## Films that contain silicon compared by ionisation energy and band gap

Using SIESTA 5.4.2 and the WC method, we computed the ionisation energy and band gap for 12 films that contain silicon, and the table gathers them in one place. These calculations start from structures that had already been relaxed, using PBE rather than the method applied here.

| crystal | crystal structure | film | ionisation energy (eV) | band gap (eV) |
|---|---|---|---|---|
| K2SiPbTe4(010) | C2/m | 6.3 Å | 3.229 | 0.16 |
| BaAl2Si2(010) | Pnma | 4.3 Å | 3.277 | 0.45 |
| TiSiC2(11-20) | P3m1 | 8.0 Å | 4.239 | 0.74 |
| Si2Sn(010) | Imm2 | 12.4 Å, H-capped | 4.414 | 0.56 |
| Si5Ge(11-20) | P3m1 | 7.8 Å, H-capped | 4.649 | 1.16 |
| Si2GeC(11-20) | R3m | 3.5 Å | 4.754 | 0.60 |
| SiGe3Sn2(11-20) | P3m1 | 4.2 Å, H-capped | 4.945 | 1.73 |
| SiC(10-10) | P6_3mc | 10.7 Å, H-capped | 4.959 | 2.49 |
| Si3N4(0001) | P6_3/m | 5.9 Å | 6.083 | 2.20 |
| SiSe2(110) | I-42d | 10.6 Å | 6.113 | 1.97 |
| LaNbSi2O8(100) | I-4m2 | 3.5 Å | 6.633 | 1.14 |
| SiGeO4(010) | Pc | 7.1 Å | 7.863 | 3.07 |

- As a rule of thumb, the ionisation energy follows the band gap here. A crystal whose band gap is larger mostly has an ionisation energy that is higher.
- One exception is SiC(10-10). Its band gap of 2.49 eV is larger than the 1.14 eV of LaNbSi2O8(100), but its ionisation energy, at 4.959 eV, is lower than that of LaNbSi2O8(100), at 6.633 eV.
- Si5Ge(11-20) and LaNbSi2O8(100) are a near match in band gap (1.16 eV and 1.14 eV) but not in ionisation energy, which is 4.649 eV for Si5Ge(11-20) and 6.633 eV for LaNbSi2O8(100).